**Single layers, calculated ionisation energy, electron affinity and band gap**

Below are ionisation energy, electron affinity and band gap of 9 single layers. All values were calculated in SIESTA with vdW-DF-cx. Before these calculations, each structure was relaxed with rev-vdW-DF2.

| crystal | ionisation energy (eV) | electron affinity (eV) | band gap (eV) |
|---|---|---|---|
| GeS | 5.02 | 3.39 | 1.6 |
| MoO3 | 8.28 | 6.74 | 1.5 |
| MnNi2Cl6 | 6.21 | 5.63 | 0.6 |
| CrSiTe3 | 5.03 | 4.48 | 0.5 |
| Ge2PBr | 5.44 | 4.21 | 1.2 |
| Sn2SeS | 4.48 | 3.44 | 1.0 |
| AlTlBr4 | 6.30 | 3.58 | 2.7 |
| WMoTe4 | 4.84 | 3.73 | 1.1 |
| Ge2SeS | 4.69 | 3.33 | 1.4 |

- The ionisation energy is highest for MoO3 (8.28 eV) and lowest for Sn2SeS (4.48 eV).
- Electron affinity and ionisation energy tend to rise together.
- CrSiTe3 is an exception: its electron affinity is larger than that of AlTlBr4 (4.48 eV against 3.58 eV), yet its ionisation energy is lower (5.03 eV against 6.30 eV).
- Mean ionisation energy: 4.73 eV for the 3 crystals that contain sulfur, 6.02 eV for the rest.